Ionisation energy, electron affinity and minimum direct gap of 16 films that contain tellurium, from HSE06 calculations in VASP. Geometries come from a relaxation with PBEsol.

| crystal | crystal structure | film | ionisation energy (eV) | electron affinity (eV) | minimum direct gap (eV) |
|---|---|---|---|---|---|
| GaCuTeS(11-20) | R3m | 6.0 Å | 5.6 | 4.472 | 1.188 |
| Ge3Te2S(010) | Cm | 8.1 Å | 5.1 | 3.913 | 1.194 |
| Ge2BiSbTe5(010) | Cm | 12.1 Å | 4.9 | 3.896 | 1.037 |
| MgZnHgTe3(11-20) | P3m1 | 4.5 Å | 5.9 | 3.053 | 2.821 |
| Te5Se(100) | C2 | 17.6 Å | 5.3 | 4.430 | 1.022 |
| MgHgTeSe(11-20) | R3m | 11.1 Å | 5.8 | 4.107 | 1.725 |
| Ge3SnTe4(010) | Cm | 10.6 Å | 4.8 | 4.105 | 0.852 |
| Ge2SnTe2Se(010) | Cm | 6.3 Å | 4.8 | 4.176 | 0.875 |
| HgCdTe2(11-20) | R3m | 6.9 Å | 5.5 | 3.740 | 1.748 |
| Ru2Te3Se(010) | – | 13 Å, Se at the surface | 5.3 | 4.524 | 1.045 |
| Ge2TeSe(11-20) | R3m | 10.1 Å | 5.0 | 4.093 | 1.038 |
| Ge4SnTe2S3(11-20) | R3m | 8.1 Å | 5.0 | 3.829 | 1.309 |
| SnPbTeS(11-20) | R3m | 6.5 Å | 4.6 | 3.892 | 0.852 |
| GeSn2Te2S(11-20) | P3m1 | 6.3 Å | 4.7 | 4.024 | 0.832 |
| Sn2Pb3Te3Se2(010) | Imm2 | 12.5 Å | 4.3 | 3.418 | 0.883 |
| Cd3TeSeS(11-20) | P3m1 | 8.7 Å | 6.1 | 3.807 | 2.279 |

- Ionisation energy and minimum direct gap tend to rise together in this table.
- An exception is Te5Se(100): its ionisation energy is higher than that of Ge4SnTe2S3(11-20) (5.3 eV against 5.0 eV), yet its minimum direct gap is smaller (1.022 eV against 1.309 eV).
- MgZnHgTe3(11-20) tops the table in minimum direct gap with 2.821 eV, and GeSn2Te2S(11-20) comes last with 0.832 eV.
- For the 3 crystals that contain mercury, the mean minimum direct gap is 2.098 eV, compared with 1.108 eV for the rest.